In this example, 8 crystals that contain lanthanum are compared. Their Debye temperature, elastic constant C13, volume per atom and longitudinal speed of sound were calculated with SevenNet-l3i5, using SevenNet 0.13.0.

| crystal | elastic Debye temperature (K) | C13 (GPa) | volume per atom (Å³) | longitudinal speed of sound (km/s) |
|---|---|---|---|---|
| La3Pd2 (R-3) | 78.26 | 41 | 28.32 | 2.6 |
| La2In8Co (P4/mmm) | 177.14 | 44 | 25.25 | 3.3 |
| CsLaSb2O7 (P4/mmm) | 335.67 | 42 | 16.39 | 4.6 |
| La2LuScO6 (R3) | 382.30 | 54 | 16.35 | 5.3 |
| La3AlO6 (R32) | 363.74 | 71 | 15.65 | 5.4 |
| LaTi2BiO6 (P4/mmm) | 352.22 | 104 | 12.40 | 5.5 |
| La2LuScO6 (P-6m2) | 399.67 | 91 | 15.75 | 5.7 |
| NaLaHf2O6 (P4/mmm) | 457.21 | 105 | 13.83 | 6.1 |

It can be seen that longitudinal speed of sound and Debye temperature mostly rise together: the crystals with a higher longitudinal speed of sound usually have a higher Debye temperature. An exception to this tendency is formed by LaTi2BiO6 and La2LuScO6 (R3). The longitudinal speed of sound of LaTi2BiO6 is higher (5.5 km/s against 5.3 km/s), yet its Debye temperature (352.22 K) is lower than that of La2LuScO6 (R3) (382.30 K). Of all crystals in the table, NaLaHf2O6 has the highest Debye temperature, 457.21 K, while La3Pd2 has the lowest Debye temperature, 78.26 K.